**Change in volume per atom, distance to the site's neighbours and maximum gap near the Fermi level of point defects in crystals that contain lanthanum**

For 9 point defects in crystals that contain lanthanum, the change in volume per atom, distance to the site's neighbours and maximum gap near the Fermi level below were calculated with PBEsol using VASP 6.6.1.

| crystal | crystal structure | defect | change in volume (%) | mean distance to neighbours (Å) | max. gap near the Fermi level (eV) |
|---|---|---|---|---|---|
| LaYAl2O6 | R32 | Mg-doped, cell of 40 atoms | 1.6 | 2.01 | 4.61 |
| LaAlO3 | Imma | 25% Zn | 3.3 | 2.01 | 3.74 |
| La2O3 | Ia-3 | Sc-doped, cell of 40 atoms | -2.4 | 2.20 | 3.28 |
| LaY2AlO6 | R3 | 16.7% N | 1.4 | 2.24 | 2.71 |
| La2SO2 | P-3m1 | Y-doped, cell of 30 atoms | -1.4 | 2.28 | 2.95 |
| LaH2F | P6/mmm | 4.17% O | 0.7 | 2.39 | 2.44 |
| LaCuSeO | P4/nmm | Pb-doped, cell of 32 atoms | 1.3 | 2.42 | 1.71 |
| NaLaScNbO6 | C2/m | Ba-doped, cell of 40 atoms | 1.1 | 2.73 | 3.07 |
| La2Br3Cl3 | Pm | 8.33% Se | 0.9 | 3.34 | 2.48 |

- The distance to the site's neighbours mostly falls as the maximum gap near the Fermi level rises, being smaller in crystals whose maximum gap near the Fermi level is larger.
- Against this, Ba-doped NaLaScNbO6 has a larger maximum gap near the Fermi level than LaY2AlO6 with 16.7% N (3.07 eV against 2.71 eV) but a larger distance to the site's neighbours (2.73 Å against 2.24 Å).
- With almost equal maximum gap near the Fermi level, 2.44 eV for LaH2F with 4.17% O and 2.48 eV for La2Br3Cl3 with 8.33% Se, the two differ clearly in distance to the site's neighbours: 2.39 Å against 3.34 Å.
- Averaged over the 3 crystals that contain aluminium, the maximum gap near the Fermi level is 3.69 eV. Over the others it is 2.65 eV.
- The maximum gap near the Fermi level ranges from 1.71 eV for Pb-doped LaCuSeO to 4.61 eV for Mg-doped LaYAl2O6.